The values in the table are computed ones: the mean nearest-neighbour distance and minimum direct gap of 12 single layers, from PBE+D3(BJ) runs in Quantum ESPRESSO.

```
crystal  mean nearest-neighbour distance (Å)  minimum direct gap (eV)
Bi2S3                                  2.776                      1.5
AuBr                                   2.505                      1.9
Al2TeSe                                2.550                      1.9
BN                                     1.448                      4.7
CdHgBr4                                2.813                      2.2
AlAgCl4                                2.392                      3.4
Be2PI                                  2.173                      2.5
GaInO2                                 2.039                      1.5
Zn2PI                                  2.407                      1.2
BAs                                    1.954                      0.8
BaSnF4                                 2.348                      4.5
BP                                     1.850                      0.9
```

BN has the largest minimum direct gap in the table, at 4.7 eV, and BAs has the smallest minimum direct gap, at 0.8 eV. The minimum direct gap does not follow the mean nearest-neighbour distance in any clear way across these crystals. For AlAgCl4 the mean nearest-neighbour distance is 2.392 Å, for Zn2PI it is 2.407 Å, almost the same. Their minimum direct gap, on the other hand, is 3.4 eV and 1.2 eV.